### Calculated band gaps of crystals that contain yttrium

Listed here are 8 crystals that contain yttrium with their band gaps, calculated with LDA in Quantum ESPRESSO. Before these calculations, the structures were relaxed with PBEsol. The mean atomic mass is not a calculated result. It follows from the formula.

| crystal | structure | band gap (eV) | mean atomic mass (u) |
|---|---|---|---|
| YAl5N6 | P3m1 | 2.55 | 25.65 |
| Y2Sc2GaN5 | R3m | 0.30 | 40.75 |
| LaYIn2O6 | P3m1 | 1.43 | 55.35 |
| La3Y3TaNbS14 | P1 | 0.95 | 63.92 |
| YAuO2 | R-3m | 2.52 | 79.47 |
| YNi2Rh3 | Cmmm | 0.00 | 85.84 |
| Y2Pd2SiTe | R3m | 0.22 | 91.06 |
| YIr3B2 | P6/mmm | 0.00 | 114.53 |

The band gap of YAl5N6 (2.55 eV) is close to that of YAuO2 (2.52 eV). The mean atomic mass, however, is 25.65 u for YAl5N6 and 79.47 u for YAuO2. The mean atomic mass tends to be lower in crystals whose band gap is larger. An exception is YAuO2. Its band gap is larger than that of Y2Sc2GaN5 (2.52 eV against 0.30 eV), but its mean atomic mass is higher: 79.47 u against 40.75 u.